Table of band gap and median optical transition energy for crystals that contain magnesium

The following 6 crystals that contain magnesium were calculated with mTASK, using VASP. For each crystal the table shows the band gap and median optical transition energy. Structural relaxation was done beforehand with HSE06.

| crystal | band gap (eV) | median optical transition energy (eV) |
|---|---|---|
| Mg2SiSnAs4 (I-4) | 2.25 | 5.44 |
| Mg2C3 (Pnnm) | 2.77 | 6.04 |
| Mg2InAgS4 (I-42m) | 3.47 | 8.77 |
| Mg4GaInAg2S8 (Amm2) | 3.71 | 8.80 |
| Mg2GaAgS4 (I-42m) | 3.89 | 8.87 |
| MgSe (zinc blende) | 5.73 | 9.37 |

Sorted by band gap, the crystals stand in exactly the same order as when sorted by median optical transition energy, without exception. The median optical transition energy is highest for MgSe (9.37 eV) and lowest for Mg2SiSnAs4 (5.44 eV).